## Computed minimum direct gaps across a set of crystals of space group I-4m2

Using Quantum ESPRESSO 7.5, the minimum direct gaps of the 10 crystals of space group I-4m2 collected in this table were computed with PBE. Structural relaxation had been carried out separately with PBEsol, prior to the calculations reported here. Mean atomic masses were obtained from the formulas and are not outputs of the calculations.

```
crystal     mean atomic mass (u)  minimum direct gap (eV)
Si4Ge5Sn                   59.42                     0.24
ZnCd2Te3                  112.17                     0.85
Al3BiAs2                   73.30                     0.60
SiGeO4                     27.45                     4.20
Si9Sn                      37.15                     0.26
Zn5Te3Se2                  86.76                     1.06
YSc2InN4                   43.71                     0.77
Al5SbAs2P2                 46.85                     1.13
ScTaO4                     48.32                     3.10
YTaO4                      55.64                     3.15
```

With 4.20 eV, SiGeO4 shows the largest minimum direct gap in the table, while the smallest minimum direct gap, 0.24 eV, belongs to Si4Ge5Sn. Comparing the mean atomic mass with the minimum direct gap across the table reveals no systematic trend. Splitting the table into the 3 crystals that contain oxygen and the rest gives mean values of minimum direct gap of 3.48 eV and 0.70 eV, respectively.